This table holds calculated values of the density of states near the Fermi level and mean nearest-neighbour distance for 13 films with (0001) faces. All calculations used PBEsol and were run in VASP.

```
crystal	crystal structure	film	DOS within 0.2 eV of the Fermi level (states/eV per atom)	mean nearest-neighbour distance (Å)
Cd(0001)	hcp	22.6 Å	0.22	2.941
Zn(0001)	hcp	21.6 Å	0.18	2.612
IrRu2(0001)	–	13 Å, Ru at the surface	1.17	2.638
Ag(0001)	R-3m	14.2 Å	0.29	2.850
LiAgAu(0001)	–	14 Å, Li at the surface	0.36	2.739
Li2AgP(0001)	P6_3/mmc	7.6 Å	0.08	2.497
HfTi3(0001)	–	9 Å, Hf at the surface	1.56	2.751
LiZn3(0001)	P6_3/mmc	4.3 Å	0.39	2.633
Bi(0001)	–	8 Å, Bi at the surface	0.12	3.067
Zr3CN(0001)	R-3	21.1 Å	0.69	2.227
NiPtIr(0001)	–	13 Å, Ir at the surface	1.58	2.540
Al3Ni2(0001)	–	10 Å, Al at the surface	0.26	2.403
Sc2Se2O(0001)	–	7 Å, Se at the surface	0.66	2.397
```

The highest density of states near the Fermi level belongs to NiPtIr(0001), at 1.58 states/eV per atom. The lowest belongs to Li2AgP(0001), at 0.08 states/eV per atom. For these crystals, knowing the mean nearest-neighbour distance tells you little about the density of states near the Fermi level. IrRu2(0001) and LiZn3(0001) have nearly the same mean nearest-neighbour distance (2.638 Å and 2.633 Å), but clearly different density of states near the Fermi level: 1.17 states/eV per atom against 0.39 states/eV per atom.